Values of mean nearest-neighbour distance and density for 12 crystals that contain aluminium are given below. They were calculated with UPET at the PET-OMAD-S+D3(BJ) level. Unlike the other columns, the mean atomic mass follows directly from the formula.

\begin{tabular}{lrrr}
\hline
crystal & mean nearest-neighbour distance (Å) & density (g/cm³) & mean atomic mass (u) \\
\hline
AlGa3AsP3 (R3m) & 2.3463 & 4.15 & 50 \\
InAlN2 (P3m1) & 1.9442 & 5.56 & 42 \\
InAlN2 (Pmn2\_1) & 1.9378 & 5.64 & 42 \\
ScAl4InN6 (Cm) & 1.9134 & 4.22 & 29 \\
AlIn3P4 (R3m) & 2.4512 & 4.39 & 62 \\
Sc2AlN3 (Immm) & 2.1062 & 4.39 & 26 \\
GaAlSb2 (I-42d) & 2.6210 & 5.07 & 85 \\
GaAlP2 (Pmn2\_1) & 2.3380 & 3.33 & 40 \\
YScAl2N4 (P3m1) & 1.9483 & 3.93 & 30 \\
AlGaIn3As5 (Cm) & 2.4859 & 5.39 & 82 \\
AlGa4P5 (R3m) & 2.3346 & 3.90 & 46 \\
AlIn2N3 (Cmc2\_1) & 1.9700 & 6.20 & 50 \\
\hline
\end{tabular}

In most cases, the crystal with the larger mean nearest-neighbour distance also has the higher mean atomic mass. Compare Sc2AlN3 with InAlN2 (Pmn2_1). The mean nearest-neighbour distance is 2.1062 Å for Sc2AlN3 and 1.9378 Å for InAlN2 (Pmn2_1). The mean atomic mass is 26 u for Sc2AlN3 and 42 u for InAlN2 (Pmn2_1), so Sc2AlN3 has the lower mean atomic mass despite its larger mean nearest-neighbour distance. GaAlSb2 and ScAl4InN6 mark the two ends of the mean nearest-neighbour distance range. The value is 2.6210 Å for GaAlSb2 and 1.9134 Å for ScAl4InN6.

Calculations of this kind do not show whether all of these crystals can be made. Some exist only on paper.